# Elastic constants C13 of crystals of four elements

The table below gives elastic constants C13 for 8 crystals of four elements, calculated with SevenNet-l3i5 using SevenNet 0.13.0. No calculation went into the mean atomic mass. It is derived from the formula of each crystal.

```
crystal     structure  mean atomic mass (u)  C13 (GPa)
ZnPbTeSe         P3m1                 119.8      19.21
SrCaCu2Se4     P4/mmm                  71.3      28.80
MnCdFePb         P4mm                 107.6      78.25
TiMoCN            R3m                  42.5     293.60
MgHf2ZnO6          R3                  54.3      77.81
Mg2Cd2SeS3       P3m1                  56.1      35.19
Re3MoTe4S4        R3m                 107.8      36.83
Sr2TiGeO6       P-3m1                  39.2      12.94
```

The elastic constant C13 and the mean atomic mass do not follow each other in any clear way here. The elastic constant C13 ranges from 12.94 GPa for Sr2TiGeO6 to 293.60 GPa for TiMoCN.